### Longitudinal speed of sound, Young's modulus and Poisson's ratio computed for crystals of space group Pmm2

Calculated quantities: longitudinal speed of sound, Young's modulus and Poisson's ratio. Set: 10 crystals of space group Pmm2. Method: PET-OMAD-S. Program: UPET.

| crystal | longitudinal speed of sound (km/s) | Young's modulus (GPa) | Poisson's ratio |
|---|---|---|---|
| Al3InAs3P | 5.3 | 86.5 | 0.284 |
| Al4Sb2AsP | 5.3 | 82.7 | 0.274 |
| AgPtW2 | 4.6 | 260.0 | 0.333 |
| Nb2AsP | 6.1 | 215.4 | 0.284 |
| Zr2WMoSi4Ge4 | 5.9 | 225.5 | 0.251 |
| Ca3SbAs | 3.9 | 30.0 | 0.333 |
| PtIrW2 | 5.1 | 408.3 | 0.292 |
| Au6GeSn | 3.1 | 54.0 | 0.428 |
| TaNbSiGe | 5.0 | 149.3 | 0.351 |
| GaInSbAs | 3.8 | 63.5 | 0.288 |

The largest value of Poisson's ratio is found for Au6GeSn, the smallest for Zr2WMoSi4Ge4. The two values are 0.428 and 0.251. In general, where the longitudinal speed of sound is higher, the Poisson's ratio is lower. Compare TaNbSiGe (longitudinal speed of sound 5.0 km/s, Poisson's ratio 0.351) with GaInSbAs (longitudinal speed of sound 3.8 km/s, Poisson's ratio 0.288). Here the crystal with the higher longitudinal speed of sound has the higher Poisson's ratio. Of the crystals in the table, 3 contain germanium. Their mean Poisson's ratio is 0.343, compared with 0.298 for the others.